Below are 14 crystals of space group R-3m. Their net spin moments per atom were calculated with LDA. The program was SIESTA 5.4.2. Before these calculations, all structures were relaxed with PBE. The mean atomic mass comes from the formula alone. No calculation was needed for it.

| crystal | net moment per atom (μB) | mean atomic mass (u) |
|---|---|---|
| Li4MnCo3O8 | 0.13 | 24.2 |
| Li4Co3RuO8 | 0.04 | 27.1 |
| NaCrS2 | 0.75 | 34.8 |
| MnO | 0.00 | 35.5 |
| FeO | 0.00 | 35.9 |
| Mn3Co2O5 | 1.85 | 36.3 |
| NaCrSe2 | 0.75 | 58.2 |
| Mn3SnN | 0.00 | 59.5 |
| Co5Pd2 | 1.29 | 72.5 |
| Co5Ag2 | 1.17 | 72.9 |
| Fe4Pd3 | 1.74 | 77.5 |
| CoRu | 0.00 | 80.0 |
| NaCrTe2 | 0.75 | 82.5 |
| NiPt | 0.48 | 126.9 |

The net spin moment per atom does not tell us much about the mean atomic mass here.